# Films that contain nitrogen: work function and density of states near the Fermi level

The following table gathers 11 films that contain nitrogen, together with their work function and density of states near the Fermi level as calculated at the PBE level in CP2K. All calculations start from structures that were relaxed with PBEsol in a previous step.

| crystal | crystal structure | film | work function (eV) | DOS within 0.2 eV of the Fermi level (states/eV per atom) |
|---|---|---|---|---|
| ZnCdNF(11-20) | P3m1 | 10.2 Å | 4.5 | 0.15 |
| TiTa2Nb2N5(100) | C2/m | 3.5 Å | 3.4 | 0.36 |
| NbW2CN2(100) | C2 | 9.1 Å | 3.6 | 0.37 |
| Ta2VN3(10-11) | P-62m | 9.6 Å | 3.8 | 0.41 |
| Ti2NbCN2(001) | Immm | 18.3 Å | 3.2 | 0.42 |
| TaMoN2(10-10) | P-3m1 | 7.4 Å | 4.4 | 0.44 |
| Ta2WN3(10-10) | P-62m | 8.9 Å | 4.7 | 0.44 |
| Zr3CN2(10-10) | P-3m1 | 5.6 Å | 3.6 | 0.50 |
| VWCN(11-20) | R3m | 6.0 Å | 4.4 | 0.51 |
| HfTiNbN3(110) | I4mm | 4.4 Å | 2.7 | 0.51 |
| Ti4Al2CN(10-10) | P-3m1 | 10.4 Å | 3.5 | 0.71 |

If you compare the density of states near the Fermi level with the work function, you will not find a consistent pattern in this table. As for the density of states near the Fermi level, the two ends of the range are marked by Ti4Al2CN(10-10) with 0.71 states/eV per atom and by ZnCdNF(11-20) with 0.15 states/eV per atom. Averaged over the 5 crystals that contain carbon, the density of states near the Fermi level comes to 0.50 states/eV per atom, compared with 0.39 states/eV per atom for the rest of the table.